## Computed effective electron mass, band gap and effective hole mass for a set of crystals of space group R3

The table below collects the calculated effective electron mass, band gap and effective hole mass of 10 crystals of space group R3, obtained with LDA in VASP. All structures had first been relaxed with PBEsol. Only the mean atomic mass was not calculated, since it follows directly from the formula.

```
crystal     electron mass (mₑ)  mean atomic mass (u)  band gap (eV)  hole mass (mₑ)
Zn2GeSnO6                 0.20                  41.8           1.43             2.4
NaLiTaNbO6                1.14                  40.0           3.09             2.3
Cd2GeSnO6                 0.16                  51.2           0.87             2.0
Zn3TeO6                   0.22                  42.0           1.20             1.9
AlGaIn2O6                 0.23                  42.2           2.15             1.9
AlGa4InP6                 0.14                  50.5           1.16             0.3
Mg2SiGeO6                 0.41                  24.5           4.65             2.2
AlGa2InS6                 0.10                  47.4           0.94             0.6
Hf3Ge3N8                  0.32                  61.8           1.22             1.3
AlGa3O6                   0.28                  33.2           3.35             1.4
```

Across the table, the band gap is largest for Mg2SiGeO6 (4.65 eV) and smallest for Cd2GeSnO6 (0.87 eV). Crystals with a larger band gap mostly have a lower mean atomic mass.

For Hf3Ge3N8, the band gap of 1.22 eV exceeds the 0.94 eV of AlGa2InS6, yet its mean atomic mass is higher, 61.8 u against 47.4 u, contrary to the trend. Averaged over the 7 crystals that contain oxygen, the band gap comes to 2.39 eV, while the others average 1.11 eV. Similar in band gap (1.20 eV and 1.22 eV), the crystals Zn3TeO6 and Hf3Ge3N8 nonetheless differ markedly in mean atomic mass, at 42.0 u and 61.8 u. Band gaps calculated with LDA are usually smaller than measured ones.